**Calculated birefringence and phonon-limited electron mobility at 300 K of crystals that contain nitrogen**

For 7 crystals that contain nitrogen, the birefringence and phonon-limited electron mobility at 300 K were calculated with PBEsol using Quantum ESPRESSO 7.5. The results are given below. The mobility also draws on other calculations: HSE06 bands from VASP, and GGA electron–phonon couplings from Quantum ESPRESSO.

| crystal | structure | birefringence, extraordinary less ordinary index | electron mobility at 300 K (cm²/(V s)) |
|---|---|---|---|
| BN | wurtzite | 0.0373 | 2473.91 |
| GaAlN2 | P4/mmm | 0.0041 | 1005.81 |
| AlN | zinc blende | 0.0000 | 604.09 |
| ScAlN2 | R-3m | -0.0265 | 516.62 |
| AgPN2 | I-42d | -0.0675 | 231.06 |
| ScAlInN3 | P3m1 | -0.0035 | 179.85 |
| ScAlN2 | R3m | -0.0551 | 33.95 |

As a rule, though with exceptions, the crystals with a higher phonon-limited electron mobility at 300 K also have a higher birefringence. The tendency does not hold for ScAlN2 (R-3m) and ScAlInN3. The phonon-limited electron mobility at 300 K of ScAlN2 (R-3m) is higher, 516.62 cm²/(V s) against 179.85 cm²/(V s), but its birefringence, -0.0265, is lower than that of ScAlInN3, -0.0035. The highest birefringence in the table belongs to BN, at 0.0373. The lowest birefringence belongs to AgPN2, at -0.0675.